# Calculated volume per atom, Young's modulus and bulk modulus of crystals of space group Pmm2 that contain carbon

The table below lists volume per atom, Young's modulus and bulk modulus for 16 crystals of space group Pmm2 that contain carbon. All values were calculated at the PET-OMat-S level with UPET.

```
crystal     volume per atom (Å³)  Young's modulus (GPa)  bulk modulus (GPa)
GeSnPbC                   24.472                  49.60               50.93
MoGeSnC                   19.368                  65.42               89.64
ZrSi5Ge2C4                14.524                 106.16              130.22
HfSi5Ge2C4                14.456                 113.02              131.02
TaWSiC                    13.755                 249.87              224.14
LaYNi2C4                  13.111                 188.47              144.85
Zr3HfC2N2                 12.498                 381.43              231.48
TaNbC2                    11.677                 275.03              269.80
Ta3NbC4                   11.643                 300.09              272.22
TaNbCN                    11.328                 466.18              301.85
Ta3Nb3C2N4                11.226                 481.33              309.61
MgGaB2C2                  10.867                 145.99              109.26
TaWCN                     10.830                 603.21              362.02
TaMoCN                    10.722                 555.35              344.10
TaVCN                     10.142                 465.90              309.14
VWC2                       9.903                 500.21              337.09
```

There is a tendency for the Young's modulus to be higher in crystals whose bulk modulus is higher, with some exceptions. The tendency does not hold for ZrSi5Ge2C4 compared with MgGaB2C2. With a higher bulk modulus (130.22 GPa, against 109.26 GPa for MgGaB2C2), ZrSi5Ge2C4 has a lower Young's modulus, 106.16 GPa against 145.99 GPa. A mean bulk modulus of 100.45 GPa is found for the 4 crystals that contain germanium, and one of 267.96 GPa for the rest. At the upper end of the bulk modulus range is TaWCN with 362.02 GPa. At the lower end is GeSnPbC with 50.93 GPa.